**Table of crystals of space group P4/mmm that contain bromine with their volume per atom, shear modulus and entropy at 298 K**

Here are 10 crystals of space group P4/mmm that contain bromine with their volume per atom, shear modulus and entropy at 298 K. The values come from PET-OMAD-S calculations run in UPET. The mean atomic mass doesn't come out of the calculations at all. It is fixed by the formula.

```
crystal    mean atomic mass (u)  volume per atom (Å³)  shear modulus (GPa)  entropy at 298 K (J/(K·mol of atoms))
K2PtBr4                    84.7                 33.10                  6.8                                     47
Na2BrCl                    40.3                 24.19                 13.6                                     40
RbKBr2                     71.1                 37.81                  7.3                                     52
LuBi2BrO4                  92.1                 16.89                 46.2                                     29
K2PdBr4                    72.0                 33.07                  6.9                                     47
Ag2BrCl                    82.8                 21.56                  8.9                                     51
K2IBr                      71.2                 39.34                  6.5                                     53
Rb2IBr                     94.4                 44.65                  5.9                                     58
K2BrCl                     48.4                 32.90                  8.7                                     46
Rb2BrCl                    71.6                 37.73                  7.6                                     52
```

The highest entropy at 298 K here belongs to Rb2IBr, at 58 J/(K·mol of atoms). The lowest entropy at 298 K belongs to LuBi2BrO4, at 29 J/(K·mol of atoms). Broadly, the crystals with a larger volume per atom are the ones with a higher entropy at 298 K, though there are exceptions. It doesn't hold for K2BrCl and Ag2BrCl. With 32.90 Å³ against 21.56 Å³, K2BrCl has the larger volume per atom of the two, yet its entropy at 298 K (46 J/(K·mol of atoms)) is lower than that of Ag2BrCl (51 J/(K·mol of atoms)). Averaged over the 3 crystals that contain rubidium, the entropy at 298 K is 54 J/(K·mol of atoms), compared with 45 J/(K·mol of atoms) for the others.